Values of bulk modulus, band gap and shear modulus for 6 crystals of space group Cmcm are given below. They were calculated with GPAW 26.7.0 at the PBE level.

| crystal | bulk modulus (GPa) | band gap (eV) | shear modulus (GPa) |
|---|---|---|---|
| K2LiSb | 14.6 | 0.8 | 8.33 |
| Si | 77.3 | 0.5 | 47.24 |
| Li2AgSb | 32.0 | 0.2 | 19.08 |
| Ge | 52.3 | 0.0 | 35.04 |
| Ge3Pb | 44.5 | 0.0 | 25.37 |
| MoSiGe | 182.8 | 0.0 | 154.77 |

MoSiGe and K2LiSb mark the two ends of the bulk modulus range. The value is 182.8 GPa for MoSiGe and 14.6 GPa for K2LiSb. The bulk modulus and the shear modulus put the crystals in the same order without exception.